## The electron affinity, minimum direct gap and ionisation energy of films that contain tin from calculation

Below are the electron affinity, minimum direct gap and ionisation energy of 12 films that contain tin. They were calculated, not measured. The method was HSE06@PBE, and the program was GPAW. The crystal structures had been relaxed with PBEsol before these calculations.

<table>
<tr><th>crystal</th><th>crystal structure</th><th>film</th><th>electron affinity (eV)</th><th>minimum direct gap (eV)</th><th>ionisation energy (eV)</th></tr>
<tr><td>Ba2SnO4(001)</td><td>I4/mmm</td><td>19.9 Å</td><td>1.04</td><td>4.05</td><td>5.02</td></tr>
<tr><td>SiGe2Sn(110)</td><td>I-42d</td><td>6.2 Å, H-capped</td><td>3.06</td><td>2.03</td><td>5.02</td></tr>
<tr><td>GeSnTeS(11-20)</td><td>R3m</td><td>4.2 Å</td><td>3.61</td><td>1.86</td><td>5.17</td></tr>
<tr><td>Sn2TeSe(11-20)</td><td>R-3m</td><td>8.7 Å</td><td>3.75</td><td>0.98</td><td>4.64</td></tr>
<tr><td>PbSnS2(10-10)</td><td>R-3m</td><td>8.3 Å</td><td>3.92</td><td>0.92</td><td>4.79</td></tr>
<tr><td>Ge2SnTe2Se(11-20)</td><td>P3m1</td><td>6.3 Å</td><td>4.09</td><td>0.95</td><td>4.73</td></tr>
<tr><td>BeSnP2(110)</td><td>I-42d</td><td>3.8 Å</td><td>4.15</td><td>2.14</td><td>5.82</td></tr>
<tr><td>Zr3Sn3Te2S10(110)</td><td>–</td><td>8 Å, Te at the surface</td><td>4.97</td><td>1.08</td><td>6.06</td></tr>
<tr><td>HfSnO4(010)</td><td>P2_1/c</td><td>9.6 Å</td><td>5.01</td><td>4.11</td><td>9.10</td></tr>
<tr><td>SnO2(0001)</td><td>P3_121</td><td>8.3 Å</td><td>5.38</td><td>3.46</td><td>8.78</td></tr>
<tr><td>SiGeSn2O8(010)</td><td>Cmm2</td><td>9.6 Å</td><td>6.04</td><td>2.53</td><td>8.50</td></tr>
<tr><td>CdSnO3(001)</td><td>C2/m</td><td>7.0 Å</td><td>6.20</td><td>2.78</td><td>8.81</td></tr>
</table>

Sorted by electron affinity, the table starts with Ba2SnO4(001) at 1.04 eV. It ends with CdSnO3(001) at 6.20 eV. Crystals with a larger electron affinity mostly have a higher ionisation energy as well. Sn2TeSe(11-20) and Ba2SnO4(001) go against this tendency. Sn2TeSe(11-20) has the larger electron affinity, 3.75 eV against 1.04 eV. Yet its ionisation energy is lower, 4.64 eV against 5.02 eV. Zr3Sn3Te2S10(110) and HfSnO4(010) have nearly the same electron affinity, 4.97 eV and 5.01 eV. Their ionisation energies differ clearly, 6.06 eV against 9.10 eV.